Calculated band gaps of crystals that contain chlorine

The table below lists the calculated band gaps of 9 crystals that contain chlorine, obtained with PBE in FLEUR. The crystal structures used here had previously been relaxed with r2SCAN. Keep in mind that the mean atomic mass follows from the formula alone.

\begin{tabular}{lrrr}
\hline
crystal & structure & band gap (eV) & mean atomic mass (u) \\
\hline
NaLiCl2 & P4/mmm & 5.61 & 25.21 \\
NaAgCl2 & P4/mmm & 1.34 & 50.44 \\
Cs3Mg3Br5Cl4 & P-1 & 4.14 & 67.53 \\
SrCl2 & fluorite & 5.31 & 52.84 \\
ScCl3 & ReO3 type & 2.65 & 37.83 \\
LiCl & rock salt & 6.45 & 21.20 \\
Li2BrCl & P4/mmm & 5.63 & 32.31 \\
LiAgCl2 & R-3m & 2.52 & 46.43 \\
NaHgCl3 & cubic perovskite & 0.00 & 65.99 \\
\hline
\end{tabular}

Next, set mean atomic mass against band gap. On the whole, the crystals with a higher mean atomic mass are those with a smaller band gap. Compare Cs3Mg3Br5Cl4 with NaAgCl2. With 67.53 u against 50.44 u, Cs3Mg3Br5Cl4 has the higher mean atomic mass, and still its band gap is larger: 4.14 eV against 1.34 eV. SrCl2 and ScCl3 do not follow the tendency either. Here SrCl2 has the higher mean atomic mass, at 52.84 u against 37.83 u for ScCl3, while its band gap is larger, with 5.31 eV against 2.65 eV. At the top of the range stands LiCl, with a band gap of 6.45 eV. At the bottom stands NaHgCl3, with 0.00 eV. If only the 4 crystals that contain lithium are taken, the mean band gap is 5.05 eV. Without them it is 2.69 eV.